Here I have collected minimum direct gap and formation energy for 7 crystals of space group C2/m. All values were calculated with PBEsol, using GPAW 26.7.0.

\begin{tabular}{lrr}
\hline
crystal & minimum direct gap (eV) & formation energy (eV/atom) \\
\hline
Cd2Sn3O8 & 1.163 & -1.536 \\
NaTlSb2S4 & 0.646 & -0.521 \\
Pb6Te3Se2S & 0.372 & -0.440 \\
Hf2In2O7 & 2.636 & -2.491 \\
Cs2SiSe4 & 1.898 & -0.878 \\
ScIn2Cu3O6 & 1.243 & -1.552 \\
Ba2CaB2O6 & 4.129 & -2.909 \\
\hline
\end{tabular}

On the whole, the minimum direct gap falls as the formation energy rises: where the formation energy is higher, the minimum direct gap is mostly smaller. For Cs2SiSe4 and Cd2Sn3O8 the order is different: Cs2SiSe4 has the higher formation energy (-0.878 eV/atom versus -1.536 eV/atom), while its minimum direct gap (1.898 eV) is larger than that of Cd2Sn3O8 (1.163 eV). Averaged over the 4 crystals that contain oxygen, the minimum direct gap is 2.293 eV. For the rest it is 0.972 eV.